We calculate the maximum shift of a host atom, outward shift of the neighbours and density of states near the Fermi level of 11 sulfur vacancies with r2SCAN+D3(BJ) in VASP, and the following table reports the results.

| crystal | crystal structure | defect | max. shift of a host atom (Å) | mean outward shift of neighbours (Å) | DOS within 0.4 eV of the Fermi level (states/eV per atom) |
|---|---|---|---|---|---|
| NbMo3Se4S4 | Pm | S vacancy (site 1 of 4), cell of 23 atoms | 0.114 | -0.09 | 0.2 |
| Ta2WMoS8 | Pmm2 | S vacancy (next to 1 Mo and 2 Ta), cell of 23 atoms | 0.105 | -0.09 | 0.3 |
| ReWMo2S8 | Pmm2 | S vacancy (next to 1 Mo and 2 W), cell of 23 atoms | 0.106 | -0.03 | 0.3 |
| HfNbS4 | P-3m1 | S vacancy (next to 3 Hf), cell of 23 atoms | 0.026 | 0.00 | 0.5 |
| NbW2MoS8 | P3m1 | S vacancy (site 7 of 8), cell of 35 atoms | 0.087 | 0.01 | 0.2 |
| Mo3SnS8 | P-6m2 | S vacancy (site 1 of 4), cell of 35 atoms | 0.135 | 0.03 | 0.1 |
| W3MoTe4S4 | Pm | S vacancy (site 4 of 4), cell of 23 atoms | 0.188 | 0.13 | 0.3 |
| TaNbPdS6 | Cm | S vacancy (site 1 of 6), cell of 26 atoms | 0.294 | 0.13 | 0.3 |
| Ti2SnS6 | P-31m | S vacancy, cell of 26 atoms | 0.435 | 0.18 | 0.1 |
| TiWSe2S2 | P-6m2 | S vacancy, cell of 23 atoms | 0.906 | 0.26 | 0.2 |
| ZrTaS4 | P2/m | S vacancy (next to 1 Ta and 2 Zr), cell of 23 atoms | 0.449 | 0.33 | 0.4 |

The outward shift of the neighbours and the maximum shift of a host atom largely move together: where the outward shift of the neighbours is larger, the maximum shift of a host atom is usually larger too. One exception concerns the S vacancy in NbW2MoS8 and the S vacancy in NbMo3Se4S4: the S vacancy in NbW2MoS8 has the larger outward shift of the neighbours, 0.01 Å compared with -0.09 Å, but its maximum shift of a host atom, 0.087 Å, is smaller than the 0.114 Å of the S vacancy in NbMo3Se4S4. The S vacancy in TiWSe2S2 shows the largest maximum shift of a host atom in the table (0.906 Å), while the S vacancy in HfNbS4 shows the smallest (0.026 Å). A mean maximum shift of a host atom of 0.122 Å characterizes the 6 crystals that contain molybdenum, compared with 0.422 Å for the others.